For 13 point defects in crystals that contain oxygen, we calculated the maximum atomic spin moment and maximum gap near the Fermi level with HSEsol, using the unnamed code. The results are collected in the following table. For the geometry, we used structures that had already been relaxed with r2SCAN.

```
crystal    crystal structure                                              defect  max. spin moment of an atom (μB)  max. gap near the Fermi level (eV)
Mg2HfGeO6                 R3                        Ge vacancy, cell of 39 atoms                             0.675                               3.397
NaLiNb2O6                 R3                        Li vacancy, cell of 39 atoms                             0.131                               4.124
BiFeO3                   R3c                 Bi-on-Fe antisite, cell of 30 atoms                             3.912                               2.270
La2O3                   Ia-3          La vacancy (site 2 of 2), cell of 39 atoms                             0.256                               4.520
CaSeO4                I4_1/a                        Ca vacancy, cell of 23 atoms                             0.390                               4.412
Li2PNO2               Cmc2_1                    N interstitial, cell of 49 atoms                             0.208                               3.585
SrSnO3                  Imma                                             2.78% P                             0.485                               1.557
Sc3GaO6                  R-3                        Ga vacancy, cell of 39 atoms                             0.425                               4.474
YScSi2O7                  C2                        Si vacancy, cell of 32 atoms                             0.993                               3.203
Sc2AlGaO6                 R3                          Si-doped, cell of 40 atoms                             0.079                               5.678
LaYO3                  P-3m1                          Sr-doped, cell of 30 atoms                             0.192                               4.787
BaCaW2O8                 I-4                          In-doped, cell of 48 atoms                             0.321                               2.382
VSeO4                 P2_1/c  O vacancy (next to 1 Se and 2 V), cell of 47 atoms                             0.725                               1.964
```

- In most cases, the crystal with the larger maximum gap near the Fermi level has the smaller maximum atomic spin moment.
- An exception: the La vacancy in La2O3 has a maximum gap near the Fermi level of 4.520 eV and the Li vacancy in NaLiNb2O6 one of 4.124 eV, so the maximum gap near the Fermi level of the La vacancy in La2O3 is larger. Even so, the maximum atomic spin moment of the La vacancy in La2O3 (0.256 μB) is larger than that of the Li vacancy in NaLiNb2O6 (0.131 μB).
- Looking at the maximum gap near the Fermi level column, the values range from 1.557 eV for SrSnO3 with 2.78% P up to 5.678 eV for Si-doped Sc2AlGaO6.